The following table contains calculated values of the band gaps for 12 crystals that contain bromine. The calculations were performed in GPAW 26.7.0 with r2SCAN. All crystal structures had been relaxed with rev-vdW-DF2 before the present calculations were made. It should be kept in mind that the mean atomic mass follows from the composition and was not calculated.

```
crystal,band gap (eV),mean atomic mass (u)
Mn2PBr (R3m),0.0,55
Al2PBr (P-6m2),0.0,41
Ge4Sb3Br3 (P2_1/m),0.0,90
Si4Sb3Br3 (P2_1/m),0.0,72
WPBr (P-6m2),0.0,98
VBr3 (R-3),0.4,73
TiMnIr2Br12 (C2),0.7,90
SeBr (Aea2),1.0,79
CoBr3 (P6_3/mcm),1.2,75
SnPbBr4 (P2/m),2.3,108
PbBr2 (CdI2 type),2.8,122
PbBr2 (P6_3mc),2.9,122
```

Separating the 3 crystals that contain lead from the rest gives mean band gaps of 2.7 eV and 0.4 eV, respectively. The data indicate that band gap and mean atomic mass tend to increase together. A larger band gap is mostly accompanied by a higher mean atomic mass. One exception is CoBr3, compared with WPBr. Although the band gap of CoBr3 is larger (1.2 eV against 0.0 eV), its mean atomic mass (75 u) is lower than that of WPBr (98 u). Another case of this kind is found in VBr3 and Ge4Sb3Br3. The band gap of VBr3, 0.4 eV, is larger than that of Ge4Sb3Br3, 0.0 eV. Nevertheless, the mean atomic mass of VBr3 (73 u) is lower than that of Ge4Sb3Br3 (90 u).